We calculated the band gap and effective hole mass of 9 single layers with PBE, using CP2K 2026.2. The results are collected in the table. We took the crystal structures from an earlier relaxation with r2SCAN.

| crystal | band gap (eV) | hole mass (mₑ) |
|---|---|---|
| PbBi2Te4 | 0.97 | 0.601 |
| Bi4Te3Se3 | 0.82 | 0.578 |
| Zr4IN4Cl3 | 1.85 | 0.486 |
| Zr8IBrN8Cl6 | 1.86 | 0.479 |
| Zr4BrN4Cl3 | 1.87 | 0.470 |
| Pb3BiSb5Te12 | 0.80 | 0.307 |
| PbSb2Te4 | 0.75 | 0.260 |
| Sc4Te3Se3 | 0.52 | 0.228 |
| Ga4Te3Se3 | 0.50 | 0.189 |

No crystal in the table exceeds the band gap of Zr4BrN4Cl3, which is 1.87 eV, and none falls below that of Ga4Te3Se3, which is 0.50 eV. As a rule, the effective hole mass is larger where the band gap is larger, though the rule is not strict. One exception is Zr4BrN4Cl3. Its band gap is larger than that of PbBi2Te4 (1.87 eV against 0.97 eV), and still its effective hole mass, at 0.470 mₑ, is smaller than that of PbBi2Te4, at 0.601 mₑ. If we separate the 6 crystals that contain tellurium from the rest, their mean band gap is 0.73 eV, against 1.86 eV for the rest.